We consider 7 point defects in crystals that contain gallium. Their substitution energy and distance to the site's neighbours were calculated with VASP at the PBE level and are listed below.

```
crystal     crystal structure                      defect  substitution energy (eV)  mean distance to neighbours (Å)
GaAlN2                   P3m1   B-doped, cell of 36 atoms                      0.11                            1.663
GaAlP2                    R3m  Zn-doped, cell of 28 atoms                      1.54                            2.377
AlGaO3                    R32  Ge-doped, cell of 40 atoms                      5.70                            2.060
Al5GaP3N3                  Cm  Ge-doped, cell of 36 atoms                      3.04                            2.148
GaIn2As2P                P3m1  Ge-doped, cell of 24 atoms                      1.00                            2.549
GaInCu2Se4                I-4  Si-doped, cell of 32 atoms                      1.63                            2.450
Ga3InP4                   R3m  Se-doped, cell of 32 atoms                      0.44                            2.589
```

Knowing the distance to the site's neighbours of a crystal in this table does not allow a reliable estimate of its substitution energy. Se-doped Ga3InP4 shows the largest distance to the site's neighbours in the table (2.589 Å), while the smallest belongs to B-doped GaAlN2 (1.663 Å). Defect energies are given for neutral defects, with atoms exchanged with the pure elements.